# Computed Fermi velocity and net spin moment per atom for crystals that contain arsenic

We calculate Fermi velocity and net spin moment per atom for 10 crystals that contain arsenic with PBEsol, running FLEUR, and list the results below. The mean atomic mass is not a calculated result. It follows directly from the formula.

| crystal | structure | mean Fermi velocity (×10⁵ m/s) | net moment per atom (μB) | mean atomic mass (u) |
|---|---|---|---|---|
| CrAs | NiAs type | 3.7 | 1.1 | 63.5 |
| MnAs | P6_3/mmc | 3.4 | 1.6 | 64.9 |
| MnAs | zinc blende | 4.9 | 1.7 | 64.9 |
| CoAs | wurtzite | 2.1 | 0.1 | 66.9 |
| MnPd2As | Heusler | 5.5 | 1.1 | 85.7 |
| Mn2BiAs | P-6m2 | 4.0 | 1.5 | 98.4 |
| TbCdAs | P-6m2 | 0.3 | 2.0 | 115.4 |
| TbInAs | P-6m2 | 0.6 | 1.9 | 116.2 |
| TbSnAs | P-6m2 | 0.6 | 1.9 | 117.5 |
| DyAs | rock salt | 0.3 | 2.5 | 118.7 |

The table shows the mean atomic mass mostly following the net spin moment per atom: larger net spin moment per atom, higher mean atomic mass. Compare MnAs (P6_3/mmc) with MnPd2As: the net spin moment per atom of MnAs (P6_3/mmc) is larger (1.6 μB against 1.1 μB), and still its mean atomic mass is lower, at 64.9 u against 85.7 u. Among these crystals, 3 contain terbium. Their net spin moment per atom averages 1.9 μB, while the rest average 1.4 μB.